Surface energy and work function of films with (100) faces

The table lists the surface energy and work function of 11 films with (100) faces, calculated with PBE in Quantum ESPRESSO.

```
crystal	crystal structure	film	surface energy (J/m²)	work function (eV)
FeCl2(100)	rutile	8.9 Å	0.0	5.68
Pd2SiGe(100)	Pmn2_1	3.4 Å	1.0	4.86
TiPdSi2(100)	Pmn2_1	7.8 Å	1.1	4.52
NiPdSi2(100)	Pmn2_1	5.1 Å	1.4	4.50
FeCoNi(100)	Imm2	6.2 Å	2.3	4.31
Hf2SiPb(100)	Pmn2_1	4.0 Å	1.0	4.26
InHg3(100)	Pmmn	11.4 Å	0.2	4.07
Li9Al4(100)	P-1	13.0 Å	1.0	3.68
Y2AlSi2(100)	Immm	12.2 Å	1.4	3.58
Mg4ZnPd(100)	C2/m	10.0 Å	0.7	3.37
YTiSi(100)	P4/nmm	4.0 Å	1.5	3.13
```

No clear link between surface energy and work function appears here.